## Calculated volumes per atom for crystals that contain oxygen

The volumes per atom of 16 crystals that contain oxygen are tabulated below. I obtained them from calculations with SevenNet-0, carried out in SevenNet. The mean atomic mass in the table is not a calculated result. It follows directly from the chemical formula.

| crystal | structure | volume per atom (Å³) | mean atomic mass (u) |
|---|---|---|---|
| MgZnO2 | Pmmn | 9.91 | 30.42 |
| V2O3 | Ia-3 | 11.02 | 29.98 |
| GaInO3 | R-3c | 11.28 | 46.51 |
| AsPO4 | Cmcm | 12.68 | 28.32 |
| Ba2CdB6O12 | R-3 | 12.85 | 30.66 |
| HfGeSn2O8 | Cm | 13.40 | 51.38 |
| YMn2O4 | C2/c | 13.45 | 37.54 |
| Sr3Hf2TiO9 | P-3m1 | 13.53 | 54.11 |
| RbSbO3 | cubic perovskite | 13.68 | 51.05 |
| Zr2HfGeO8 | C222 | 13.72 | 46.80 |
| Zr2TiGeO8 | Cm | 13.72 | 35.91 |
| BaSrTa2O6 | Amm2 | 14.04 | 68.28 |
| YScO3 | R3 | 14.04 | 36.37 |
| Ba2LuCu3O6 | P4/mmm | 15.05 | 61.36 |
| SrPbO3 | I4/mcm | 15.39 | 68.56 |
| Ba6HfTiO10 | I-42m | 18.90 | 67.24 |

I find the largest volume per atom for Ba6HfTiO10, 18.90 Å³, and the smallest volume per atom for MgZnO2, 9.91 Å³. Mean atomic mass and volume per atom broadly move together. Most crystals with a higher mean atomic mass also have a larger volume per atom. I find that HfGeSn2O8 and YScO3 break the tendency. HfGeSn2O8 has the higher mean atomic mass (51.38 u to 36.37 u), while its volume per atom, 13.40 Å³, is smaller than that of YScO3, 14.04 Å³.